### Table of minimum direct gaps for crystals of three elements

In GPAW, we ran PBE0@PBE calculations on 10 crystals of three elements. The table holds the resulting minimum direct gaps. The structures used here come from an earlier relaxation with PBE+D3(BJ), not with the method of the present calculations. You do not need a calculation for the mean atomic mass: it is determined by the formula alone.

<table>
<tr><th>crystal</th><th>minimum direct gap (eV)</th><th>mean atomic mass (u)</th></tr>
<tr><td>AgAuBr2 (P3m1)</td><td>1.97</td><td>116.16</td></tr>
<tr><td>Hf4Se7S (Cm)</td><td>1.77</td><td>108.23</td></tr>
<tr><td>WMoSe4 (Cm)</td><td>2.45</td><td>99.28</td></tr>
<tr><td>WMo2S6 (Cm)</td><td>2.15</td><td>63.12</td></tr>
<tr><td>Ga2SeS (Cm)</td><td>2.59</td><td>62.62</td></tr>
<tr><td>GaInS2 (P-3m1)</td><td>2.49</td><td>62.17</td></tr>
<tr><td>ZnSnO2 (P2_1/m)</td><td>2.80</td><td>54.02</td></tr>
<tr><td>GaBP2 (R3m)</td><td>2.75</td><td>35.62</td></tr>
<tr><td>LiIO4 (I4_1/a)</td><td>4.41</td><td>32.97</td></tr>
<tr><td>GeSiC2 (P-6m2)</td><td>2.97</td><td>31.18</td></tr>
</table>

If you compare the mean atomic mass and the minimum direct gap column, you will see that a higher mean atomic mass mostly goes with a smaller minimum direct gap. One exception is AgAuBr2, whose mean atomic mass of 116.16 u is higher than the 108.23 u of Hf4Se7S, whilst its minimum direct gap, 1.97 eV, is larger than 1.77 eV. Among the crystals in the table, 4 contain sulfur. Their mean minimum direct gap is 2.25 eV, compared with 2.89 eV for all others.